Computed Fermi velocity and density of states near the Fermi level of selected elemental crystals

For each of 20 elemental crystals, the table lists the Fermi velocity and density of states near the Fermi level. These are computed values, obtained with LDA (VWN) as implemented in FLEUR. All structures come from a preceding relaxation carried out with r2SCAN.

```
crystal	mean Fermi velocity (×10⁵ m/s)	DOS within 0.2 eV of the Fermi level (states/eV per atom)
Ag (bcc)	13.646	0.286
Zr (fcc)	4.784	1.536
Fe (fcc)	2.582	1.519
Nb (hcp)	4.745	1.411
Pt (hcp)	3.574	1.716
Ti (Fddd)	2.338	2.111
Rh (fcc)	6.077	1.324
Cr (bcc)	5.373	0.711
Ti (hcp)	2.560	1.217
Nb (Fddd)	5.612	1.129
Ag (R-3m)	12.981	0.284
Mo (bcc)	7.909	0.629
V (Fddd)	3.964	1.334
Ru (fcc)	6.910	1.062
Cu (fcc)	10.932	0.299
Au (fcc)	13.195	0.292
Mo (Fddd)	5.082	0.752
Pd (fcc)	2.912	2.281
Ru (bcc)	3.634	1.976
Ag (fcc)	13.981	0.271
```

The highest density of states near the Fermi level in the table belongs to Pd, at 2.281 states/eV per atom. The lowest belongs to Ag (fcc), at 0.271 states/eV per atom. There is a tendency for the density of states near the Fermi level to be lower when the Fermi velocity is higher. Compare Zr with Ti (hcp). The Fermi velocity of Zr is higher (4.784 ×10⁵ m/s against 2.560 ×10⁵ m/s), while its density of states near the Fermi level is higher (1.536 states/eV per atom against 1.217 states/eV per atom), contrary to the tendency.